This table gives calculated Drude plasma energy, basal-plane product of resistivity and mean free path and lattice parameter c for 11 crystals of space group P4mm that contain molybdenum. The calculations used r2SCAN and were run in the unnamed plane-wave code. No calculation was needed for the mean atomic mass. It is fixed by each formula.

| crystal | Drude plasma energy (eV) | mean atomic mass (u) | basal-plane product of resistivity and mean free path (×10⁻¹⁶ Ω m²) | c (Å) |
|---|---|---|---|---|
| Ti2Mo2SiGe | 4.338 | 65 | 9.520 | 7.03 |
| TiMoGe2 | 5.168 | 72 | 8.916 | 5.39 |
| NbAlRhMo | 4.200 | 80 | 8.797 | 6.10 |
| AlRhRuMo | 5.928 | 82 | 7.367 | 6.78 |
| TaV2MoGe2 | 3.867 | 87 | 9.759 | 6.99 |
| TiTaAlMo | 3.075 | 88 | 21.971 | 6.11 |
| TiAlWMo | 3.079 | 89 | 14.851 | 6.04 |
| CuRuMo2 | 4.142 | 89 | 9.817 | 5.61 |
| TiTaMo2 | 6.273 | 105 | 5.750 | 6.55 |
| PtRhMo2 | 5.878 | 122 | 7.438 | 8.08 |
| TaW2Mo | 7.121 | 161 | 8.917 | 6.40 |

Where the basal-plane product of resistivity and mean free path is larger, the Drude plasma energy is usually lower. TaW2Mo and PtRhMo2 are an exception. TaW2Mo has a larger basal-plane product of resistivity and mean free path than PtRhMo2 (8.917 ×10⁻¹⁶ Ω m² and 7.438 ×10⁻¹⁶ Ω m²), but a higher Drude plasma energy (7.121 eV and 5.878 eV).

The mean Drude plasma energy is 4.071 eV among the 4 crystals that contain aluminium and 5.255 eV among the others. NbAlRhMo and TaW2Mo have nearly the same basal-plane product of resistivity and mean free path (8.797 ×10⁻¹⁶ Ω m² and 8.917 ×10⁻¹⁶ Ω m²) but clearly different Drude plasma energy (4.200 eV and 7.121 eV). Of all entries, TaW2Mo has the highest Drude plasma energy (7.121 eV) and TiTaAlMo the lowest Drude plasma energy (3.075 eV).

A calculation like this says nothing about whether each crystal can be made. A few of them are known only on paper.